Using MACE 0.3.16 and MACE-MPA-0, we determined the distance to the site's neighbours and change in volume per atom of 9 point defects in crystals that contain aluminium. The table summarizes these results.

\begin{tabular}{lrrrr}
\hline
crystal & crystal structure & defect & mean distance to neighbours (Å) & change in volume (\%) \\
\hline
Al3Cu2 & R-3m & 25\% Au & 2.830 & 5.273 \\
ScAlO3 & R32 & 25\% Mg & 2.145 & 3.979 \\
AlInO3 & R32 & 16.7\% N & 2.045 & 2.267 \\
Al2GaInN4 & P-42m & O-doped, cell of 32 atoms & 2.084 & 0.638 \\
Al2InN3 & Cmc2\_1 & Hg-doped, cell of 36 atoms & 2.304 & 0.075 \\
YSc2Al2N5 & R3m & Hf-doped, cell of 40 atoms & 2.208 & -0.067 \\
TiAl2Co2 & I4mm & 25\% Ge & 2.467 & -0.116 \\
AlCoCu & half-Heusler & Mn-doped, cell of 24 atoms & 2.360 & -0.407 \\
Al2BP3 & P3m1 & Si-doped, cell of 24 atoms & 2.246 & -1.729 \\
\hline
\end{tabular}

We found no systematic connection between the change in volume per atom and the distance to the site's neighbours here. The calculations placed Al3Cu2 with 25% Au at the top of the range in distance to the site's neighbours, with 2.830 Å, and AlInO3 with 16.7% N at the bottom, with 2.045 Å.